**Computed values of distance to the site's neighbours, change in volume per atom and density of states near the Fermi level for point defects in crystals that contain carbon**

The table below lists the distance to the site's neighbours, change in volume per atom and density of states near the Fermi level of 7 point defects in crystals that contain carbon, as calculated with HSE06 in the unnamed code.

| crystal | crystal structure | defect | mean distance to neighbours (Å) | change in volume (%) | DOS within 0.4 eV of the Fermi level (states/eV per atom) |
|---|---|---|---|---|---|
| Ga2Mo2C | P6_3/mmc | 6.25% V | 2.0106 | −0.700 | 0.33 |
| Ti3AlC | Pm-3m | Nb-doped, cell of 40 atoms | 2.1484 | 0.389 | 0.46 |
| Ti2GaC | P6_3/mmc | 12.5% Si | 2.3005 | 3.454 | 0.29 |
| Ta2GaC | P6_3/mmc | P-doped, cell of 32 atoms | 2.3185 | 2.704 | 0.33 |
| ZrHf2C2 | R-3m | Sc-doped, cell of 35 atoms | 2.3880 | 0.133 | 0.39 |
| TaC | rock salt | S-doped, cell of 54 atoms | 2.4427 | 1.664 | 0.27 |
| HfC | rock salt | Br-doped, cell of 32 atoms | 2.5470 | 3.530 | 0.16 |

As a rule, those crystals whose change in volume per atom is larger have a density of states near the Fermi level that is lower. An exception is Nb-doped Ti3AlC compared with Ga2Mo2C with 6.25% V. Its change in volume per atom is larger: 0.389 % versus −0.700 %. Its density of states near the Fermi level is higher: 0.46 states/eV per atom versus 0.33 states/eV per atom. The density of states near the Fermi level ranges from 0.16 states/eV per atom for Br-doped HfC to 0.46 states/eV per atom for Nb-doped Ti3AlC.